**Table of elastic constant C11 and Young's modulus for crystals that contain sulfur**

The table below lists elastic constant C11 and Young's modulus for 9 crystals that contain sulfur. These are calculated values, obtained with PBEsol using the unnamed plane-wave code.

```
crystal	structure	C11 (GPa)	Young's modulus (GPa)
Hg2SeS	P3m1	75.94	40.81
Hg4SeS3	P3m1	78.61	41.60
Cd5Se2S3	I-4m2	85.75	45.52
ScInS2	P6_3/mmc	95.99	82.80
ZnCuS2	P3m1	121.02	73.90
ReTeS	F-43m	134.73	117.16
CaGe3Se2S2	P4/mmm	166.03	101.51
ScS	NiAs type	171.55	169.37
Ni3S4	Fd-3m	207.41	129.50
```

Crystals with a higher elastic constant C11 tend to have a higher Young's modulus as well, though this is a tendency rather than a strict rule. ZnCuS2 and ScInS2 are a case where the trend breaks. Although ZnCuS2 has the higher elastic constant C11, at 121.02 GPa versus 95.99 GPa, its Young's modulus is lower, at 73.90 GPa versus 82.80 GPa.